Calculated values of elastic constant C11 and bulk modulus are reported here for 15 crystals of space group P-6m2. All calculations used PET-OMAD-S as implemented in UPET 0.3.1.

```
crystal	C11 (GPa)	bulk modulus (GPa)
TaVN2	576.9	311.2
Mo2BAs	336.9	222.3
ZrTaCu2	144.4	133.5
Cd3Pb3B2C2	103.6	71.0
ScAl2Sb3	92.7	65.7
NaCa6LiN2	35.3	22.4
NiRu3	507.4	290.1
Sc2TaNbN4	451.5	251.2
Ta2MoN3	550.7	325.7
Al3Ag	126.7	92.3
MgBe3	137.2	74.8
Ti2IN	275.4	128.3
TiAlMoC	285.6	157.8
La2Y2Si3	73.1	53.4
TiAlWC	302.4	169.2
```

- Of all entries, TaVN2 shows the highest elastic constant C11 (576.9 GPa) and NaCa6LiN2 the lowest (35.3 GPa).
- The data show a tendency for bulk modulus to increase with elastic constant C11: entries with a higher elastic constant C11 mostly have a higher bulk modulus.
- The tendency does not hold for TaVN2 compared with Ta2MoN3. With elastic constant C11 values of 576.9 GPa and 550.7 GPa, their bulk moduli are 311.2 GPa and 325.7 GPa, so the bulk modulus of TaVN2 is lower.
- Separating the 4 crystals that contain tantalum from the others gives mean elastic constants C11 of 430.9 GPa and 206.9 GPa, respectively.